Using VASP 6.6.1 with LDA, band gaps were calculated for 8 crystals that contain hydrogen. The table gives the results. The crystal structures were relaxed beforehand with PBE. Unlike the other columns, the mean atomic mass needs no calculation, only the formula.

```
crystal	band gap (eV)	mean atomic mass (u)
HfHClO (Pmm2)	0.0	57.74
LaYH2O2 (P4/nmm)	2.2	43.64
SnHClO (Pmm2)	1.1	42.79
AgHF2 (R-3m)	1.4	36.72
ZrHClO (Pmm2)	0.0	35.92
TiHClO (Pmm2)	0.0	25.08
Sc2P3H3O9 (P6_3/m)	4.6	19.40
TiH2 (I4/mmm)	0.0	16.63
```

The 4 crystals that contain chlorine have a mean band gap of 0.3 eV. The others average 2.0 eV. No clear relation between mean atomic mass and band gap shows up in this table. Usually LDA gives band gaps below the measured ones.